# Product of resistivity and mean free path, Drude plasma energy and density of states near the Fermi level of crystals of two elements from calculation

The following table gives the product of resistivity and mean free path, Drude plasma energy and density of states near the Fermi level for 9 crystals of two elements. These values come from PBEsol calculations carried out in VASP.

```
crystal,structure,resistivity × mean free path (×10⁻¹⁶ Ω m²),Drude plasma energy (eV),DOS within 0.2 eV of the Fermi level (states/eV per atom)
HfCd3,I4/mmm,12.08,4.751,0.7
Al3Ni2,P-3m1,13.15,5.435,0.3
AlMo3,Fm-3m,7.34,5.961,0.8
MnAu2,I4/mmm,11.61,6.442,0.3
NbW4,Fmmm,9.11,6.942,0.4
Ni3Pd,Cu3Au type,4.30,6.999,1.6
Pt2Si,I4/mmm,10.93,7.215,0.2
NbW4,C2/m,8.89,7.218,0.4
W3Mo,Cmmm,7.49,7.811,0.5
```

The density of states near the Fermi level is highest for Ni3Pd (1.6 states/eV per atom) and lowest for Pt2Si (0.2 states/eV per atom). Crystals with a higher density of states near the Fermi level tend to have a smaller product of resistivity and mean free path. HfCd3 departs from this trend. Its density of states near the Fermi level is higher than that of NbW4 (Fmmm) (0.7 states/eV per atom against 0.4 states/eV per atom), yet its product of resistivity and mean free path is larger (12.08 ×10⁻¹⁶ Ω m² against 9.11 ×10⁻¹⁶ Ω m²).